Minimum direct gap and ionisation energy of sheets that contain selenium

Listed below are minimum direct gap and ionisation energy of 8 sheets that contain selenium. Every value was calculated with MS2 using GPAW. The crystal structures were relaxed beforehand with another method, rev-vdW-DF2.

\begin{tabular}{lrrr}
\hline
crystal & form & minimum direct gap (eV) & ionisation energy (eV) \\
\hline
MoSe2 & single layer & 1.50 & 5.46 \\
WSe2 & single layer & 1.66 & 5.22 \\
GeSnSe2 & single layer & 1.20 & 4.82 \\
Ge2SeS & 2 layers & 1.34 & 4.78 \\
SnSe & 3 layers & 0.99 & 4.46 \\
Pb2TeSe & single layer & 0.97 & 4.42 \\
Ge2TeSe & single layer & 0.74 & 4.35 \\
Sn2TeSe & single layer & 0.46 & 4.05 \\
\hline
\end{tabular}

MoSe2 shows the highest ionisation energy here (5.46 eV), Sn2TeSe the lowest (4.05 eV). On the whole, the crystals with a higher ionisation energy are also those with a larger minimum direct gap, with some exceptions. MoSe2 runs against this: its ionisation energy is higher than that of WSe2 (5.46 eV against 5.22 eV), yet its minimum direct gap, 1.50 eV, is smaller than the 1.66 eV of WSe2.